This table contains calculated values of the elastic constant C13, maximum zone-centre phonon frequency without LO shift and elastic constant C12 for 11 crystals of space group P4/mmm. The calculations were made with PET-MAD-S 1.6 in UPET 0.3.1.

| crystal | C13 (GPa) | max. phonon at Γ, no LO shift (cm⁻¹) | C12 (GPa) |
|---|---|---|---|
| TaNb2AlW4 | 159.6 | 298 | 134 |
| Ca3PbF8 | 50.2 | 424 | 64 |
| ZnSnSeS | 33.0 | 125 | 59 |
| Sr6SiSN2 | 25.2 | 459 | 30 |
| Cs2CuBiBr6 | 16.8 | 152 | 13 |
| RbBr2Cl | 0.8 | 266 | 10 |
| Cs2SnPbCl6 | 10.7 | 241 | 11 |
| BaSrH4 | 15.6 | 1019 | 6 |
| Lu6ZnPbC2 | 42.5 | 539 | 43 |
| Sc2CN | 85.9 | 508 | 127 |
| GaInSe2 | 35.6 | 157 | 41 |

A maximum zone-centre phonon frequency without LO shift of 1019 cm⁻¹ is calculated for BaSrH4, the highest value in the table. The lowest, 125 cm⁻¹, belongs to ZnSnSeS. The elastic constant C13 and the maximum zone-centre phonon frequency without LO shift do not appear to be related in any clear way here.